For 12 crystals of space group P6_3/mmc I calculated the Debye temperature, mean nearest-neighbour distance and shear modulus with PET-MAD-S 1.6, using UPET 0.3.1, and collected the results below. Mean atomic mass is listed for reference. It follows from the formula.

```
crystal   elastic Debye temperature (K)  mean atomic mass (u)  mean nearest-neighbour distance (Å)  shear modulus (GPa)
ScInO3                            487.6                  41.6                                2.083                 62.9
TaC                               418.4                  96.5                                2.129                107.7
ScN                               603.7                  29.5                                2.139                 67.9
Ti4SiC3                           790.1                  31.9                                2.188                134.9
Ta4SiC3                           414.7                  98.5                                2.263                110.6
CaCuN                             453.2                  39.2                                2.286                 50.9
Hf4SiC3                           445.4                  97.3                                2.335                122.2
Zr4SiC3                           564.3                  53.6                                2.374                106.0
CuAu2Sn3                          182.8                 135.6                                2.699                 24.1
BaAgAs                            247.0                 106.7                                2.946                 32.8
YMgAg                             219.0                  73.7                                2.963                 18.4
NaIn2                             213.3                  84.2                                3.026                 19.6
```

Ti4SiC3 has the highest Debye temperature in the table at 790.1 K, and CuAu2Sn3 the lowest at 182.8 K. Crystals with a higher Debye temperature mostly have a lower mean atomic mass, though not in every case.

Ta4SiC3 and NaIn2 go against this. Ta4SiC3 has the higher Debye temperature of the two (414.7 K against 213.3 K), yet its mean atomic mass is higher: 98.5 u against 84.2 u. Hf4SiC3 and YMgAg are another exception: Hf4SiC3 has the higher Debye temperature (445.4 K against 219.0 K), yet its mean atomic mass is higher (97.3 u against 73.7 u). CaCuN and Hf4SiC3 have nearly the same Debye temperature (453.2 K and 445.4 K) but clearly different values of mean atomic mass: 39.2 u and 97.3 u.